# Mean nearest-neighbour distance, maximum zone-centre phonon frequency without LO shift and Poisson's ratio for crystals of space group C2/m

This table gives the mean nearest-neighbour distance, maximum zone-centre phonon frequency without LO shift and Poisson's ratio of 10 crystals of space group C2/m. The values come from PET-MAD-S 1.6 calculations run in UPET 0.3.1.

| crystal | mean nearest-neighbour distance (Å) | max. phonon at Γ, no LO shift (cm⁻¹) | Poisson's ratio |
|---|---|---|---|
| Zr5C2N3 | 2.3048 | 553.8 | 0.206 |
| Zr2HfTiN4 | 2.2182 | 548.0 | 0.244 |
| Ti2WMoC4 | 2.1597 | 684.4 | 0.261 |
| SnPb3Te4 | 3.2335 | 106.2 | 0.275 |
| Ta3Nb2C5 | 2.2186 | 592.1 | 0.275 |
| Tl2BiSbTe4 | 3.1912 | 130.4 | 0.281 |
| Cd6Te2Se3S | 2.7920 | 220.3 | 0.291 |
| La2SeNF | 2.5374 | 499.3 | 0.301 |
| Cd2Sb2O7 | 1.9544 | 856.4 | 0.358 |
| CuSbS2 | 2.5496 | 285.3 | 0.390 |

Among these crystals, the Poisson's ratio is highest for CuSbS2 (0.390). It is lowest for Zr5C2N3 (0.206). Knowing the Poisson's ratio of a crystal here gives no clear hint about its mean nearest-neighbour distance. Among the crystals, 3 contain antimony. Their mean Poisson's ratio is 0.343, against 0.265 for the rest. The calculations cover crystals that may never have been made. Some of them exist only on paper.